# Computed values for crystals that contain carbon: effective hole mass, volume per atom and minimum direct gap

The following table gathers 7 crystals that contain carbon. For each of them, the effective hole mass, volume per atom and minimum direct gap were obtained by calculation with MS2 in GPAW.

```
crystal            hole mass (mₑ)  volume per atom (Å³)  minimum direct gap (eV)
SiC (zinc blende)             0.5                10.388                     4.88
GeC (P6_3mc)                  0.4                12.005                     3.51
LiGaC (P6_3/mmc)              0.3                12.500                     1.68
NaCNO (R3m)                   2.4                14.000                     4.99
Al4SeC2S (I-4)                0.5                15.811                     1.77
SnC (P6_3mc)                  0.2                15.959                     0.85
Ga4SeC2S (I-4)                0.3                16.769                     1.67
```

Of all the crystals in the table, Ga4SeC2S has the largest volume per atom, 16.769 Å³, and SiC the smallest, 10.388 Å³. Crystals with a larger volume per atom tend to have a smaller minimum direct gap, though the rule is not without exceptions. Compare NaCNO with GeC. The volume per atom is 14.000 Å³ for NaCNO and 12.005 Å³ for GeC, so that of NaCNO is larger. Even so, the minimum direct gap of NaCNO, 4.99 eV, is larger than that of GeC, 3.51 eV.